9 crystals that contain silver were calculated with r2SCAN in GPAW. The table gives their elastic constant C12, density and elastic constant C11.

| crystal | C12 (GPa) | density (g/cm³) | C11 (GPa) |
|---|---|---|---|
| Ag3Sn (Fm-3m) | 88.1 | 9.644 | 84.44 |
| LiAg7 (Fm-3m) | 79.7 | 9.291 | 115.63 |
| AlAg3 (Fm-3m) | 109.0 | 8.689 | 110.29 |
| LiAg2Sn (Heusler) | 65.7 | 7.790 | 75.76 |
| LaAg (CsCl type) | 45.4 | 7.363 | 74.80 |
| GaAgHg2Se4 (I-42m) | 48.2 | 6.804 | 67.10 |
| GaAgSe2 (P-4m2) | 28.9 | 5.598 | 93.53 |
| GaAgSe2 (I-42d) | 51.0 | 5.585 | 77.20 |
| Ag2Se (Pn-3m) | 41.2 | 5.420 | 40.58 |

As a rule, the entries with higher elastic constants C12 also show higher densities. GaAgSe2 (I-42d) and LaAg go against this: GaAgSe2 (I-42d) has the higher elastic constant C12 (51.0 GPa against 45.4 GPa), yet its density is lower, 5.585 g/cm³ against 7.363 g/cm³.